# Outward shift of the neighbours and defect formation energy of point defects in crystals that contain indium

Below are outward shift of the neighbours and defect formation energy of 10 point defects in crystals that contain indium. All values were calculated with PBE+D3(BJ) using VASP.

| crystal | crystal structure | defect | mean outward shift of neighbours (Å) | defect formation energy (eV) |
|---|---|---|---|---|
| InSe | P-6m2 | In vacancy (site 1 of 2), cell of 31 atoms | −0.74 | 1.48 |
| In4TeSe2S | R3m | In vacancy (site 3 of 4), cell of 31 atoms | −0.73 | 2.52 |
| In4Se3S | P3m1 | Se vacancy (site 1 of 3), cell of 31 atoms | −0.26 | 2.24 |
| Ga3InSe3S | P3m1 | Ga-on-In antisite, cell of 32 atoms | −0.14 | −0.33 |
| LiInO2 | P4/nmm | In-on-Li antisite, +1.5% biaxial strain in the (001) plane, cell of 32 atoms | 0.11 | 3.08 |
| GaInTeSe | R3m | Te-on-In antisite, +1% biaxial strain in the (0001) plane, cell of 28 atoms | 0.12 | 1.80 |
| GaIn3TeSe3 | P3m1 | In-on-Ga antisite, cell of 32 atoms | 0.12 | 0.19 |
| InS | P-6m2 | In vacancy (site 2 of 2), +3% biaxial strain in the (0001) plane, cell of 31 atoms | 0.13 | 2.86 |
| GaInS2 | P-6m2 | In-on-Ga antisite, cell of 32 atoms | 0.14 | 0.27 |
| InSbTe2Se | R3m | Te vacancy (site 2 of 4), cell of 29 atoms | 0.22 | 1.55 |

The defect formation energy is highest for the In-on-Li antisite in LiInO2 at 3.08 eV and lowest for the Ga-on-In antisite in Ga3InSe3S at −0.33 eV. Knowing the defect formation energy of an entry says little about its outward shift of the neighbours in this table. For the remaining entries the mean defect formation energy is 2.29 eV, against 0.48 eV for the 4 that contain gallium.